## Crystals that contain tin and their mean nearest-neighbour distances

Listed here are 17 crystals that contain tin with their mean nearest-neighbour distances, calculated with rVV10 in the unnamed code. The mean atomic mass is not a calculated result. It follows from the formula.

\begin{tabular}{lrr}
\hline
crystal & mean nearest-neighbour distance (Å) & mean atomic mass (u) \\
\hline
ZnHgSn2O4 (P4/nmm) & 2.17 & 71 \\
GeSn3I8 (R-3m) & 3.14 & 120 \\
SnSe (Pnma) & 2.81 & 99 \\
GeSn (zinc blende) & 2.71 & 96 \\
SnPbCl6 (Pmma) & 2.73 & 67 \\
MgSnSe2 (P-6m2) & 2.66 & 75 \\
SiSn4C3 (Pmm2) & 2.24 & 67 \\
HfSnTe2Se2 (P2/m) & 2.83 & 118 \\
NbSnPbC (R3m) & 2.40 & 108 \\
Sn2C3 (R-3m) & 1.91 & 55 \\
MgGe2SnO5 (P3m1) & 2.06 & 41 \\
MoSn3Se8 (P-3m1) & 2.73 & 90 \\
CuSn (NiAs type) & 2.66 & 91 \\
Cd3Sn5O8 (P4mm) & 2.24 & 66 \\
TiHgSnTe4 (R3m) & 2.90 & 125 \\
CdSn5O6 (Cmm2) & 2.23 & 67 \\
GeSnTeSe (R3m) & 2.89 & 99 \\
\hline
\end{tabular}

The mean atomic mass and the mean nearest-neighbour distance tend to rise together. The tendency does not hold for NbSnPbC and SnPbCl6. Although the mean atomic mass of NbSnPbC is higher (108 u against 67 u), its mean nearest-neighbour distance is smaller (2.40 Å against 2.73 Å). A second deviation occurs for ZnHgSn2O4 and Cd3Sn5O8. Although the mean atomic mass of ZnHgSn2O4 is higher (71 u against 66 u), its mean nearest-neighbour distance is smaller (2.17 Å against 2.24 Å). The mean nearest-neighbour distance is largest for GeSn3I8 and smallest for Sn2C3.